Here we look at 13 point defects in crystals that contain nitrogen. For each one, the table gives the change in volume per atom and distance to the site's neighbours as calculated with r2SCAN using VASP 6.6.1.

```
crystal    crystal structure                      defect  change in volume (%)  mean distance to neighbours (Å)
Si3Pb3N8                  C2                     6.25% S                 5.149                             2.27
AlN                 wurtzite  Se-doped, cell of 48 atoms                 4.004                             2.32
WN                    P6_3mc  Bi-doped, cell of 32 atoms                 3.867                             2.43
Hf3N4                  I-43d  Bi-doped, cell of 28 atoms                 3.183                             2.45
Al2GaB3N6               P3m1  Ge-doped, cell of 48 atoms                 3.133                             1.92
ThN                rock salt  Br-doped, cell of 32 atoms                 2.848                             2.81
In3AsPN                 P3m1                     11.1% O                 1.414                             2.53
TaNbN2                    Cm  Hf-doped, cell of 24 atoms                 0.491                             2.26
HfTi7N8                 C2/m                     12.5% O                 0.374                             2.23
HfTiCN                  P4mm   O-doped, cell of 32 atoms                 0.175                             2.29
GaInAsN                 P3m1  Cd-doped, cell of 36 atoms                 0.170                             2.36
YScN2                 P4/mmm   O-doped, cell of 32 atoms                -0.304                             2.41
Hf2Ta2CN3              P-6m2   W-doped, cell of 32 atoms                -0.699                             2.28
```

The largest distance to the site's neighbours belongs to Br-doped ThN, at 2.81 Å. At the other end sits Ge-doped Al2GaB3N6, whose distance to the site's neighbours of 1.92 Å is the smallest in the table. Within this table, knowing the change in volume per atom of a crystal does not help to predict its distance to the site's neighbours in any clear way. Even with almost the same change in volume per atom, 3.183 % for Bi-doped Hf3N4 and 3.133 % for Ge-doped Al2GaB3N6, these two crystals differ clearly in distance to the site's neighbours, at 2.45 Å and 1.92 Å.